For 6 films with (001) faces that contain oxygen the minimum direct gap and electron affinity were computed with HSE06, using the unnamed code, and the results are listed below. The atomic positions and cell shapes were taken from a prior PBE relaxation.

```
crystal	crystal structure	film	minimum direct gap (eV)	electron affinity (eV)
Mg3Zn2O5(001)	Immm	15.1 Å	2.764	3.77
Mg2ZnO3(001)	Immm	9.1 Å	2.784	2.50
In2WO6(001)	P4_2/mnm	9.6 Å	2.833	2.96
RbBiO2(001)	C2/c	7.6 Å	3.085	1.96
Zr3HfO8(001)	Immm	10.4 Å	4.305	3.78
CO2(001)	P4_12_12	12.7 Å	7.850	2.85
```

The largest electron affinity in the table belongs to Zr3HfO8(001) (3.78 eV), and the smallest to RbBiO2(001) (1.96 eV). In this table there is no clear relation between the minimum direct gap and the electron affinity. Mg3Zn2O5(001) and Mg2ZnO3(001) almost match in minimum direct gap (2.764 eV, 2.784 eV), and still the electron affinity separates them clearly (3.77 eV, 2.50 eV).